## Calculated net spin moment per atom and band gap of crystals that contain chlorine

I ran r2SCAN calculations in VASP for 8 crystals that contain chlorine, and the table below gives the net spin moment per atom and band gap that came out of them. I should add that the structures used here had already been relaxed with rev-vdW-DF2.

```json
[
  {"crystal": "FeCl3 (P6_3/mcm)", "net moment per atom (μB)": 1.21, "band gap (eV)": 0.0},
  {"crystal": "NiCl2 (fluorite)", "net moment per atom (μB)": 0.67, "band gap (eV)": 0.0},
  {"crystal": "MnGeCl6 (R3)", "net moment per atom (μB)": 0.62, "band gap (eV)": 1.5},
  {"crystal": "CrAlCl2O2 (Pmm2)", "net moment per atom (μB)": 0.50, "band gap (eV)": 1.9},
  {"crystal": "VCl3 (R-3)", "net moment per atom (μB)": 0.50, "band gap (eV)": 0.5},
  {"crystal": "MnPbCl6 (R3)", "net moment per atom (μB)": 0.38, "band gap (eV)": 1.2},
  {"crystal": "CoNiN2Cl2 (Amm2)", "net moment per atom (μB)": 0.22, "band gap (eV)": 0.0},
  {"crystal": "Cr2PCl (P4mm)", "net moment per atom (μB)": 0.00, "band gap (eV)": 0.0}
]
```

I looked for a link between the net spin moment per atom and the band gap, but within this table there is none that stands out.